### Point defects in crystals that contain arsenic compared by change in volume per atom and distance to the site's neighbours

This table collects 17 point defects in crystals that contain arsenic together with their change in volume per atom and distance to the site's neighbours. The values come from calculations with GFN1-xTB, run in tblite 0.8.0.

```
crystal	crystal structure	defect	change in volume (%)	mean distance to neighbours (Å)
Al2Ga3As5	R3m	P-doped, cell of 30 atoms	-0.515	2.45
In5As3P2	Imm2	Hg-doped, cell of 30 atoms	-0.415	2.62
Ga2AsP	Cm	Ge-doped, +2% biaxial strain in the (010) plane, cell of 32 atoms	1.119	2.52
BAs	zinc blende	12.5% Te	3.131	2.20
Al2AsP	Pm	16.7% C	-3.814	2.08
Ga8SbAs7	R3m	Zn-doped, cell of 48 atoms	0.017	2.58
AlGa2AsP2	P3m1	Ge-doped, cell of 24 atoms	1.566	2.55
Ga4SbAsP2	P3m1	Se-doped, cell of 32 atoms	0.243	2.59
AlIn6As2P5	R3m	5.56% Si	-1.334	2.27
Ga3As2P	P3m1	5.56% Bi, +0.5% biaxial strain in the (0001) plane	1.068	2.63
Al2Ga5As6P	R3m	Sb-doped, cell of 42 atoms	1.234	2.64
AlGa2As3	I-4m2	Mg-doped, cell of 30 atoms	0.471	2.53
GaIn2As3	P3m1	16.7% Ge	1.025	2.53
B3AsP2	Pmm2	Ge-doped, cell of 24 atoms	5.542	2.35
Al6As5P	Cm	Zn-doped, cell of 36 atoms	0.747	2.54
Al3AsP2	Cm	25% S	2.614	2.39
Ga2In2AsP3	R3m	Se-doped, cell of 32 atoms	1.812	2.61
```

Of all the crystals in the table, Ge-doped B3AsP2 has the largest change in volume per atom, 5.542 %, and Al2AsP with 16.7% C has the smallest, −3.814 %. If you compare the change in volume per atom with the distance to the site's neighbours, no clear pattern shows up in this table.